# Crystals of space group C2/m: calculated densities of states near the Fermi level

For 11 crystals of space group C2/m I calculated the densities of states near the Fermi level with RPBE in SIESTA 5.4.2. The results are in the table that follows. All structures used here had already been relaxed with PBE. Mean atomic mass is fixed by the formula, so it is not a result of these calculations.

| crystal | mean atomic mass (u) | DOS within 0.2 eV of the Fermi level (states/eV per atom) |
|---|---|---|
| Zr2CN | 52.1 | 0.261 |
| BaZrSb6 | 119.9 | 0.280 |
| Cr3Se4 | 67.4 | 0.290 |
| Al3Ag2 | 59.3 | 0.298 |
| Ca2WN2 | 58.4 | 0.406 |
| La2AlRuO6 | 50.2 | 0.458 |
| LaYRu4Sb4 | 111.9 | 0.470 |
| Nb3Mo2N5 | 54.1 | 0.496 |
| Nb3V2N5 | 45.1 | 0.607 |
| WMo6 | 108.5 | 0.609 |
| Rh5Ir | 117.8 | 1.323 |

Of all entries, Rh5Ir shows the highest density of states near the Fermi level (1.323 states/eV per atom), while Zr2CN shows the lowest density of states near the Fermi level (0.261 states/eV per atom). There is no consistent pattern linking density of states near the Fermi level to mean atomic mass among these entries.